Calculated density and volume per atom for a set of crystals of space group P4mm that contain selenium

The table lists the density and volume per atom of 10 crystals of space group P4mm that contain selenium, calculated at the PBEsol level with Quantum ESPRESSO 7.5.

| crystal | density (g/cm³) | volume per atom (Å³) |
|---|---|---|
| CsNa2CuSe2 | 3.684 | 30.1 |
| LiNbSe3 | 4.050 | 27.6 |
| GeSnTeSe | 6.133 | 26.9 |
| CdSnTeSe | 6.810 | 26.7 |
| TiPbSe3 | 6.171 | 26.5 |
| SrHfSb2Se2 | 7.388 | 25.0 |
| BaTiSe3 | 5.621 | 24.9 |
| CoSbSe3 | 6.389 | 21.7 |
| Mg2ZnCdSe4 | 5.519 | 20.4 |
| WSeO6 | 5.745 | 13.0 |

The largest volume per atom in the table, 30.1 Å³, belongs to CsNa2CuSe2, and the smallest, 13.0 Å³, to WSeO6. The present results reveal no clear association between volume per atom and density. In units of g/cm³, the density is 1.6605 times the mean atomic mass in u divided by the volume per atom in Å³. SrHfSb2Se2 and BaTiSe3 are almost identical in volume per atom, with 25.0 Å³ and 24.9 Å³, but differ markedly in density: 7.388 g/cm³ against 5.621 g/cm³.

Calculations of this kind do not establish whether all of these crystals can be synthesised, and some of them exist only as hypothetical structures.